This table holds calculated electron affinity, surface energy, mean nearest-neighbour distance and minimum direct gap for 10 films with (11-20) faces. The method was PBEsol, run in VASP 6.6.1.

```
crystal             crystal structure   film  electron affinity (eV)  surface energy (J/m²)  mean nearest-neighbour distance (Å)  minimum direct gap (eV)
La2SeO2(11-20)                  P-3m1  6.1 Å                     2.0                   0.89                                2.444                     2.09
AlGaHgO4(11-20)                   R3m  6.3 Å                     4.9                   0.57                                1.880                     1.72
Al3In2As2P3(11-20)                R3m  4.0 Å                     3.8                   0.63                                2.368                     2.02
BaCaF4(11-20)                    R-3m  6.2 Å                     0.9                   0.43                                2.360                     5.37
GaInSb2(11-20)                    R3m  8.9 Å                     4.0                   0.46                                2.689                     0.87
MgBeSe2(11-20)                   P3m1  7.8 Å                     3.0                   0.34                                2.272                     3.01
ScAlN2(11-20)                    P3m1  8.3 Å                     2.2                   1.56                                1.902                     2.24
AlN(11-20)                   P6_3/mmc  6.6 Å                     2.9                   2.14                                1.881                     2.09
In5Sb3AsP(11-20)                  R3m  8.9 Å                     4.0                   0.43                                2.674                     0.79
Mg4TeSeS2(11-20)                 P3m1  4.2 Å                     3.2                   0.39                                2.433                     3.15
```

The minimum direct gap ranges from 0.79 eV for In5Sb3AsP(11-20) to 5.37 eV for BaCaF4(11-20). On the whole, a crystal with a larger minimum direct gap has a smaller electron affinity. This is a tendency, not a law.

Mg4TeSeS2(11-20) is an exception. Its minimum direct gap is larger than that of La2SeO2(11-20) (3.15 eV against 2.09 eV). Yet its electron affinity is larger: 3.2 eV against 2.0 eV. The mean minimum direct gap is 1.23 eV for the 3 crystals that contain indium, and 2.81 eV for the rest.